Listed below are 10 crystals that contain silicon with their effective electron mass, formation energy and minimum direct gap, all calculated in the unnamed plane-wave code with r2SCAN.

| crystal | electron mass (mₑ) | formation energy (eV/atom) | minimum direct gap (eV) |
|---|---|---|---|
| CdSi2SnO7 (C2) | 0.381 | -2.4073 | 3.82 |
| CdCuAgSiS4 (I-4) | 0.209 | -0.6174 | 1.27 |
| Si2SnO6 (C222) | 0.618 | -2.4590 | 4.00 |
| Y2HfSiO7 (Cm) | 0.494 | -3.6061 | 5.33 |
| Si3GeO8 (P1) | 0.634 | -2.6487 | 5.84 |
| Si3As3N (P6_3/m) | 0.301 | -0.0744 | 1.52 |
| Si2Ge3Sn (I-4m2) | 0.217 | 0.0625 | 0.44 |
| HfSi2GeO8 (I-4m2) | 0.412 | -2.6848 | 2.24 |
| SiO2 (P6_222) | 0.524 | -3.0112 | 6.49 |
| Si2GeSnO8 (Cmmm) | 0.327 | -2.2591 | 3.46 |

As a rule, the minimum direct gap is smaller where the formation energy is higher, with some exceptions. CdSi2SnO7 runs against this: its formation energy is higher than that of HfSi2GeO8 (-2.4073 eV/atom against -2.6848 eV/atom), yet its minimum direct gap is larger (3.82 eV against 2.24 eV). The formation energy ranges from -3.6061 eV/atom for Y2HfSiO7 to 0.0625 eV/atom for Si2Ge3Sn.